Point defects in crystals that contain niobium: density of states near the Fermi level, distance to the site's neighbours and change in volume per atom

This screening covers 9 point defects in crystals that contain niobium. For each crystal, the density of states near the Fermi level, distance to the site's neighbours and change in volume per atom were computed at the PBEsol level using GPAW.

```
crystal,crystal structure,defect,DOS within 0.4 eV of the Fermi level (states/eV per atom),mean distance to neighbours (Å),change in volume (%)
NbMoCN,P3m1,11.1% Sb,0.39,2.341,2.38
NbP,WC type,"25% Cr, +1.5% biaxial strain in the (0001) plane",0.43,2.459,-3.61
Nb2PC,P6_3/mmc,"Br-doped, cell of 32 atoms",0.38,2.692,1.37
ZrNb2,cubic Laves,25% Hf,1.55,3.242,-0.30
Ba2NbFeO6,P4/mmm,16.7% N,0.30,2.013,-2.24
TaNbW2C4,P3m1,"Bi-doped, cell of 32 atoms",0.36,2.406,3.06
TaNbC,P3m1,25% Pb,0.41,2.560,4.02
NbC,rock salt,25% N,0.39,2.213,-1.26
TaNbC2,P4/mmm,12.5% Ti,0.33,2.202,-0.53
```

The density of states near the Fermi level of ZrNb2 with 25% Hf is the highest in this set, at 1.55 states/eV per atom. At the other end, Ba2NbFeO6 with 16.7% N has a density of states near the Fermi level of 0.30 states/eV per atom. In this table, distance to the site's neighbours and density of states near the Fermi level mostly rise together. A few crystals may depart from this. Compare Br-doped Nb2PC with NbP with 25% Cr. The distance to the site's neighbours is 2.692 Å for Br-doped Nb2PC and 2.459 Å for NbP with 25% Cr. The density of states near the Fermi level, however, is 0.38 states/eV per atom for Br-doped Nb2PC and 0.43 states/eV per atom for NbP with 25% Cr, so that of Br-doped Nb2PC is lower. The mean density of states near the Fermi level is 0.38 states/eV per atom for the 6 crystals that contain carbon. It is 0.76 states/eV per atom for all other crystals listed.